Here we look at 11 gold vacancies in crystals that contain gold. Their maximum shift of a host atom, defect formation energy and outward shift of the neighbours, given in the table, come from calculations with PET-OMAD-S carried out in UPET 0.3.1.

```
crystal   crystal structure                                                      defect  max. shift of a host atom (Å)  defect formation energy (eV)  mean outward shift of neighbours (Å)
Na4MgAu                I422                                Au vacancy, cell of 23 atoms                          0.103                         1.290                                  0.02
AuPt                   R-3m                                Au vacancy, cell of 31 atoms                          0.076                         0.683                                 −0.06
Ag2Au7                P-31m       Au vacancy (next to 2 Ag and 10 Au), cell of 26 atoms                          0.065                         0.674                                 −0.05
Au2Bi           cubic Laves                                Au vacancy, cell of 23 atoms                          0.115                         0.611                                 −0.10
Cu5AuSn2               Amm2                                Au vacancy, cell of 31 atoms                          0.233                         0.426                                 −0.09
Tl2Au                I4/mcm                                Au vacancy, cell of 23 atoms                          0.089                         0.200                                 −0.08
NaAu2           cubic Laves                                Au vacancy, cell of 23 atoms                          0.038                         0.543                                 −0.04
CuAu2                 P-3m1                                Au vacancy, cell of 26 atoms                          0.099                         0.796                                 −0.06
InAgAu3                P3m1  Au vacancy (next to 3 Ag, 6 Au and 2 In), cell of 29 atoms                          0.515                         0.400                                 −0.14
TiAu                 P4/nmm                                Au vacancy, cell of 31 atoms                          0.071                         1.963                                 −0.03
AgAu7                 Fm-3m                Au vacancy (next to 12 Au), cell of 31 atoms                          0.055                         0.584                                 −0.06
```

The outward shift of the neighbours is largest for the Au vacancy in Na4MgAu, at 0.02 Å, and smallest for the Au vacancy in InAgAu3, at −0.14 Å. Broadly speaking, the crystals with a larger outward shift of the neighbours are also those with a higher defect formation energy, though the link is a tendency rather than a rule. One exception is the Au vacancy in NaAu2 compared with the Au vacancy in AuPt. Its outward shift of the neighbours of −0.04 Å exceeds the −0.06 Å of the Au vacancy in AuPt, while its defect formation energy of 0.543 eV is lower than the 0.683 eV of the Au vacancy in AuPt. In what follows the defects are neutral, and the energies assume that atoms are exchanged with the pure elements.